Table of crystals that contain barium with formation energy and Young's modulus

I computed formation energy and Young's modulus for 9 crystals that contain barium with SevenNet-0, using SevenNet 0.13.0. The results are in the table. The mean atomic mass column comes straight from the formula.

```
crystal	formation energy (eV/atom)	mean atomic mass (u)	Young's modulus (GPa)
Ba2TeO5 (C2/c)	-2.0987	60.3	81
BaPbI2F2 (R-3m)	-1.9694	106.1	19
BaSrTiRuO6 (P4/mmm)	-2.4703	47.0	187
Ba3Zr2SnO9 (Cmmm)	-2.9382	57.1	216
BaIn2AuGe (I4mm)	-0.4995	127.3	23
Ba3ZrHf2O9 (P4/mmm)	-3.3702	66.9	236
Ba3Zr2HfO9 (Cmmm)	-3.3204	61.1	228
BaGa3Sn2 (P-3m1)	-0.3065	97.3	12
Ba4TlCdSn2 (R-3m)	-0.5746	137.9	15
```

The Young's modulus is highest for Ba3ZrHf2O9, with 236 GPa, and lowest for BaGa3Sn2, with 12 GPa. The formation energy and the Young's modulus tend to move in opposite directions here.

One exception: BaIn2AuGe has a higher formation energy than BaPbI2F2, -0.4995 eV/atom against -1.9694 eV/atom, but its Young's modulus is higher, 23 GPa against 19 GPa. The 5 crystals that contain oxygen have a mean Young's modulus of 190 GPa. The others average 17 GPa.